Calculated linear thermal expansion coefficient at 300 K, shear modulus and transverse speed of sound of crystals of space group P4/mmm

We computed the linear thermal expansion coefficient at 300 K, shear modulus and transverse speed of sound of 13 crystals of space group P4/mmm with PET-OMAD-S in UPET. The values are listed below. No calculation is needed for the mean atomic mass, which follows from the formula.

| crystal | linear thermal expansion at 300 K (×10⁻⁶/K) | shear modulus (GPa) | transverse speed of sound (km/s) | mean atomic mass (u) |
|---|---|---|---|---|
| K2HF | 38.3 | 13.91 | 2.6 | 24.55 |
| Na4SeS | 28.3 | 15.15 | 2.6 | 33.83 |
| SnPb | 27.6 | 9.20 | 1.0 | 162.95 |
| Ca2TeS | 23.0 | 30.56 | 2.9 | 59.95 |
| CaCdF4 | 18.6 | 33.99 | 2.7 | 38.08 |
| CaPb | 15.8 | 18.38 | 1.6 | 123.64 |
| Y2CdHg | 15.7 | 25.86 | 1.8 | 122.70 |
| Y2CuIr | 11.6 | 40.27 | 2.1 | 108.39 |
| Ti2CuRu | 11.2 | 65.32 | 2.9 | 65.09 |
| TaPd | 11.1 | 91.09 | 2.5 | 143.69 |
| ZnAlRh2 | 9.9 | 96.70 | 3.2 | 74.55 |
| GaAlN2 | 9.7 | 171.06 | 5.4 | 31.18 |
| Al2RuOs | 7.6 | 104.57 | 3.1 | 86.32 |

Among the crystals in the table, GaAlN2 has the highest transverse speed of sound (5.4 km/s) and SnPb has the lowest transverse speed of sound (1.0 km/s). In most cases, a higher shear modulus goes together with a higher transverse speed of sound. TaPd is an exception to this trend: its shear modulus is higher than that of Ca2TeS (91.09 GPa against 30.56 GPa), yet its transverse speed of sound is lower (2.5 km/s against 2.9 km/s). The 3 crystals that contain aluminium have a mean transverse speed of sound of 3.9 km/s, compared with 2.3 km/s for the remaining crystals.